The table below collects the volume per atom and Fermi velocity of 12 crystals with the Heusler structure, all of them calculated with LDA in GPAW.

```
crystal	volume per atom (Å³)	mean Fermi velocity (×10⁵ m/s)
LiIn2Pd	16.63	10.763
LiAl2Pt	13.48	10.084
LiIn2Pt	16.67	10.977
LiCu2Si	11.18	10.933
TaNbRu2	15.11	3.114
MnGa2Ni	11.62	3.597
ZrCdAg2	17.76	5.732
YInCu2	16.77	6.694
MnCo2Si	10.51	4.181
LiGa2Pd	13.65	11.112
LiAl2Pd	13.49	10.751
MgScAu2	17.48	7.395
```

Among these crystals the volume per atom is largest for ZrCdAg2, at 17.76 Å³, and smallest for MnCo2Si, at 10.51 Å³. The volume per atom and the Fermi velocity of these crystals do not appear to be related in any clear way. A similar volume per atom does not imply a similar Fermi velocity, as LiIn2Pd and YInCu2 show: their volumes per atom of 16.63 Å³ and 16.77 Å³ nearly coincide, while their Fermi velocities are 10.763 ×10⁵ m/s and 6.694 ×10⁵ m/s.